# Calculated formation energy, density and mean nearest-neighbour distance of crystals that contain platinum

For 13 crystals that contain platinum, the formation energy, density and mean nearest-neighbour distance were calculated with revPBE using SIESTA, and the results are collected in the table below. The mean atomic mass requires no calculation. It is obtained from the formula of each crystal.

```
crystal      structure  formation energy (eV/atom)  density (g/cm³)  mean atomic mass (u)  mean nearest-neighbour distance (Å)
Ni4PtSi10         R-3m                      -0.296              5.5                 47.38                                 2.37
Al8PtRh2Ru        C2/m                      -0.607              5.6                 59.82                                 2.55
Co3PtSi3Ge          Pm                      -0.425              8.3                 66.10                                 2.33
Ni2PtIrSi4          Pm                      -0.562              9.2                 77.13                                 2.38
TiPdPt2Si4          Pm                      -0.543              8.7                 82.10                                 2.49
PtS2              Pnnm                      -0.096              7.7                 86.40                                 2.42
NiPtSi        P6_3/mmc                      -0.455             12.0                 93.95                                 2.46
NiPt3Si4            Pm                      -0.577             10.6                 94.53                                 2.41
PdPt3Si4            Pm                      -0.573             10.8                100.50                                 2.46
NiPt3Si2Ge2         Pm                      -0.469             11.2                105.67                                 2.44
Pt2Si           I4/mmm                      -0.644             14.4                139.41                                 2.51
AgPt              R-3m                      -0.039             15.0                151.48                                 2.84
CaPt5           P6/mmm                      -0.538             14.9                169.25                                 2.78
```

Within this table, the formation energy and the mean nearest-neighbour distance show no clear relation to each other. Of the crystals in the table, AgPt has the highest formation energy (-0.039 eV/atom) and Pt2Si the lowest (-0.644 eV/atom).